**Formation energy and effective hole mass calculated for crystals of space group Pm**

Using VASP, the formation energy and effective hole mass of the 9 crystals of space group Pm collected in this table were computed with r2SCAN. Unlike the other columns, the mean atomic mass comes from the formula alone, not from the calculations.

| crystal | mean atomic mass (u) | formation energy (eV/atom) | hole mass (mₑ) |
|---|---|---|---|
| Si5SnN8 | 27 | -0.9807 | 1.22 |
| TaNb2PO10 | 40 | -2.6299 | 1.93 |
| Al2In2SbAs2P | 73 | -0.4220 | 0.35 |
| Al3InAs2P2 | 51 | -0.5982 | 0.29 |
| ZnCd3S4 | 66 | -0.8275 | 0.46 |
| ScGa3N4 | 39 | -0.9361 | 0.56 |
| MgZn3Cd4Te5Se3 | 97 | -0.6994 | 0.27 |
| Si7SnC8 | 26 | -0.1601 | 0.65 |
| Al7InSb3As2P3 | 57 | -0.4351 | 0.25 |

Crystals with a higher mean atomic mass tend to have a smaller effective hole mass. An exception is TaNb2PO10: its mean atomic mass (40 u) is higher than that of Si7SnC8 (26 u), yet its effective hole mass, 1.93 mₑ, is larger than that of Si7SnC8 (0.65 mₑ). A mean effective hole mass of 0.30 mₑ is found for the 3 entries that contain indium, while the remaining entries give 0.85 mₑ.